# Computed density and volume per atom for a set of crystals of space group Cm that contain oxygen

The table holds density and volume per atom for 11 crystals of space group Cm that contain oxygen. The values come from PET-OMat-S calculations run in UPET. Unlike the other columns, the mean atomic mass needs no calculation beyond the formula.

| crystal | mean atomic mass (u) | density (g/cm³) | volume per atom (Å³) |
|---|---|---|---|
| ZrHfO4 | 56 | 6.208 | 14.877 |
| LaYO3 | 55 | 5.894 | 15.541 |
| Ta2VMoO8 | 53 | 6.351 | 13.875 |
| Ta2NbSbO10 | 53 | 6.150 | 14.205 |
| W3MoO12 | 52 | 6.063 | 14.368 |
| ZrHf2SiO8 | 50 | 6.438 | 12.988 |
| CdCu3O4 | 46 | 5.978 | 12.745 |
| MnSnSbAsO8 | 42 | 4.851 | 14.214 |
| NbVMoO8 | 33 | 3.950 | 14.055 |
| ZrTi3O8 | 30 | 3.874 | 12.960 |
| MgCoO2 | 29 | 3.905 | 12.250 |

Of all entries, LaYO3 has the largest volume per atom, at 15.541 Å³, and MgCoO2 the smallest, at 12.250 Å³. The tendency is clear but not strict: a larger volume per atom usually means a higher mean atomic mass. MnSnSbAsO8 and Ta2VMoO8 do not fit. The volume per atom is larger for MnSnSbAsO8 (14.214 Å³ against 13.875 Å³), while the mean atomic mass of MnSnSbAsO8 is lower (42 u against 53 u). The trend fails for NbVMoO8 and ZrHf2SiO8 as well: although NbVMoO8 has the larger volume per atom of the two (14.055 Å³, compared with 12.988 Å³ for ZrHf2SiO8), its mean atomic mass of 33 u is lower than the 50 u of ZrHf2SiO8. Nearly equal volume per atom does not mean nearly equal mean atomic mass. For Ta2NbSbO10 and MnSnSbAsO8 the volume per atom is 14.205 Å³ and 14.214 Å³, the mean atomic mass 53 u and 42 u.